# Summary of change in volume per atom and distance to the site's neighbours in point defects in crystals that contain molybdenum

For 20 point defects in crystals that contain molybdenum, change in volume per atom and distance to the site's neighbours were calculated with PBEsol in VASP 6.6.1 and are tabulated below.

| crystal | crystal structure | defect | change in volume (%) | mean distance to neighbours (Å) |
|---|---|---|---|---|
| TiMoP | Pmn2_1 | 25% W | −0.027 | 2.6444 |
| Mo6SbS8 | R-3 | 12.5% Cl | 2.727 | 2.5212 |
| CoNiMoSi3 | R3m | 14.3% Fe | 0.115 | 2.3341 |
| ZrMoN2 | P-6 | 16.7% Pb | 2.216 | 2.4109 |
| WMoN2 | P3m1 | 25% Sb | 4.281 | 2.3320 |
| W3MoSi8 | P2/m | Ta-doped, cell of 24 atoms | 0.884 | 2.6265 |
| Mg3MoN4 | Pmn2_1 | As-doped, cell of 32 atoms | 4.633 | 2.4625 |
| HfMoN2 | P-6m2 | Zr-doped, cell of 36 atoms | 0.186 | 2.2754 |
| TaMoN2 | P3m1 | 25% C | 1.789 | 2.2128 |
| Mo5SiB2 | I4/mcm | Ge-doped, cell of 32 atoms | 0.515 | 2.6216 |
| MgMoO4 | P2/c | 6.25% P | 6.334 | 2.1721 |
| ZrIr2MoSi2 | Pmn2_1 | Ni-doped, cell of 24 atoms | −1.010 | 2.3964 |
| K3Mo2IO7 | P6_3/mmc | Nb-doped, cell of 26 atoms | 0.822 | 1.8627 |
| MoSiGe | I4mm | Bi-doped, cell of 27 atoms | 3.814 | 2.7721 |
| NbW2MoSi8 | Cmmm | 12.5% Ga | 1.640 | 2.6612 |
| MoAs | P6_3/mmc | 6.25% P | −0.632 | 2.4445 |
| Al5CuWMo | P4/mmm | 5% Ge | −0.042 | 2.7520 |
| Mo | bcc | In-doped, cell of 32 atoms | 0.812 | 2.7969 |
| Ta3MoS6 | R3 | 8.33% W | −0.513 | 2.4383 |
| Al10WMo | P312 | Si-doped, cell of 36 atoms | −0.503 | 2.7702 |

The largest change in volume per atom belongs to MgMoO4 with 6.25% P (6.334 %), the smallest to Ni-doped ZrIr2MoSi2 (−1.010 %). Across these crystals, the change in volume per atom says little about the distance to the site's neighbours. Nb-doped K3Mo2IO7 and In-doped Mo have nearly the same change in volume per atom (0.822 %, 0.812 %) but clearly different distances to the site's neighbours (1.8627 Å, 2.7969 Å).